**Computed volume per atom and density of selected crystals that contain iridium**

For 9 crystals that contain iridium, the table reports the volume per atom and density, computed at the PBEsol level in GPAW. Mean atomic masses are derived from the formulas and do not depend on the calculations.

```
crystal               volume per atom (Å³)  mean atomic mass (u)  density (g/cm³)
Pd2Ir2Si3Ge (Pm)                     14.77                  94.3            10.60
Al8NiRhIr2 (C222)                    15.45                  63.5             6.83
CeIr2P2 (P4/nmm)                     16.13                 117.3            12.08
Al5Cu4Ir3 (Cmm2)                     13.61                  80.5             9.82
Al6Cu4IrRu (P2/m)                    14.05                  59.1             6.99
ZrIr2 (cubic Laves)                  16.48                 158.6            15.98
Co2NiIrGe4 (Pm)                      13.59                  82.4            10.07
Al2Ir (antifluorite)                 16.70                  82.1             8.16
CuIrF8 (Imm2)                        13.31                  40.8             5.09
```

Within the table, the density is highest for ZrIr2, at 15.98 g/cm³, and lowest for CuIrF8, at 5.09 g/cm³. Crystals with a higher mean atomic mass tend to have a higher density as well, although the relation is not strict. One case that departs from this is Al8NiRhIr2, whose mean atomic mass of 63.5 u exceeds the 59.1 u of Al6Cu4IrRu, while its density of 6.83 g/cm³ is lower than the 6.99 g/cm³ of Al6Cu4IrRu.